**Worked example: minimum direct gap and surface energy of films with (11-20) faces that contain nitrogen**

In the table that follows, each of 14 films with (11-20) faces that contain nitrogen is listed with its minimum direct gap and surface energy, as calculated in Quantum ESPRESSO 7.5 with PBE.

| crystal | crystal structure | film | minimum direct gap (eV) | surface energy (J/m²) |
|---|---|---|---|---|
| Ca2HN(11-20) | P-3m1 | 3.5 Å | 0.28 | 0.638 |
| InN(11-20) | wurtzite | 5.3 Å | 0.36 | 1.307 |
| ScInN2(11-20) | R-3m | 6.6 Å | 0.37 | 1.838 |
| AlGaPN(11-20) | P3m1 | 8.9 Å | 0.58 | 0.340 |
| HfAlN2F(11-20) | P-6m2 | 11.6 Å | 0.59 | 1.116 |
| Ga2AsN(11-20) | R3m | 5.5 Å | 0.66 | 0.384 |
| MgAl2N2(11-20) | R-3m | 7.6 Å | 0.81 | 1.813 |
| ScAlGaN3(11-20) | P3m1 | 6.1 Å | 0.84 | 1.996 |
| YSc2AlN4(11-20) | R3m | 6.4 Å | 1.46 | 1.930 |
| ScGaN2(11-20) | P3m1 | 8.5 Å | 1.79 | 1.297 |
| Ga3AlN4(11-20) | P3m1 | 6.4 Å | 1.93 | 1.735 |
| GaAlN2(11-20) | R3m | 6.3 Å | 2.08 | 1.924 |
| AlGaAsN(11-20) | R3m | 3.5 Å | 2.19 | 0.103 |
| ScAlN2(11-20) | P3m1 | 10.0 Å | 2.20 | 1.355 |

If we compare the minimum direct gap with the surface energy, no clear pattern emerges from these crystals. Compare AlGaPN(11-20) and HfAlN2F(11-20). Their minimum direct gap is almost equal (0.58 eV and 0.59 eV), while the surface energy is 0.340 J/m² for the first and 1.116 J/m² for the second. The 5 crystals that contain scandium have a mean surface energy of 1.683 J/m², while the others average 1.040 J/m². The surface energy is highest for ScAlGaN3(11-20), at 1.996 J/m², and lowest for AlGaAsN(11-20), at 0.103 J/m².